Calculated formation energy, mean nearest-neighbour distance and lattice parameter c for crystals of space group Fmmm

For 11 crystals of space group Fmmm, formation energy, mean nearest-neighbour distance and lattice parameter c as calculated with HSE06 using the unnamed plane-wave code.

| crystal | formation energy (eV/atom) | mean nearest-neighbour distance (Å) | c (Å) |
|---|---|---|---|
| TiMoSi | -0.58 | 2.53 | 8.54 |
| In3Ru2Pb | -0.03 | 2.75 | 9.15 |
| TaNbSi | -0.69 | 2.60 | 8.72 |
| Ni3CuO4 | -1.00 | 1.87 | 9.97 |
| Mn3CuO4 | -1.32 | 1.93 | 10.24 |
| NiCu3O4 | -0.84 | 1.89 | 10.19 |
| ZrMoSi | -0.54 | 2.61 | 9.03 |
| TaMoSi | -0.45 | 2.56 | 8.58 |
| HfTaSi | -0.73 | 2.66 | 9.09 |
| NbMoSi | -0.48 | 2.56 | 8.58 |
| InRu2Pb3 | 0.28 | 2.82 | 9.34 |

Where formation energy is higher, mean nearest-neighbour distance is mostly larger as well. An exception is TaMoSi: its formation energy is higher than that of HfTaSi (-0.45 eV/atom against -0.73 eV/atom), yet its mean nearest-neighbour distance is smaller (2.56 Å against 2.66 Å). Formation energy ranges from -1.32 eV/atom for Mn3CuO4 to 0.28 eV/atom for InRu2Pb3.